**Crystals of three elements compared by density, shear modulus, Poisson's ratio and longitudinal speed of sound**

The table lists the density, shear modulus, Poisson's ratio and longitudinal speed of sound of 6 crystals of three elements, all calculated with PBEsol+D3 in SIESTA.

```
crystal  structure  density (g/cm³)  shear modulus (GPa)  Poisson's ratio  longitudinal speed of sound (km/s)
ZnCdTe2        R3m            5.865                   17           0.3521                                3.57
InAlN2       P-4m2            5.521                   70           0.3087                                6.79
In3AsP2     C222_1            5.067                   29           0.3028                                4.50
CaCdF4        Pmmn            4.805                   35           0.3366                                5.42
Ca4H3F5      P-43m            2.748                   38           0.2655                                6.60
K3NaH4       Pm-3m            1.512                   12           0.1936                                4.58
```

We find the highest density for ZnCdTe2, at 5.865 g/cm³, and the lowest density for K3NaH4, at 1.512 g/cm³. Where the Poisson's ratio is higher, the density tends to be higher too. Compare CaCdF4 and InAlN2. The Poisson's ratio of CaCdF4 is higher, 0.3366 against 0.3087, but its density is lower: 4.805 g/cm³ against 5.521 g/cm³.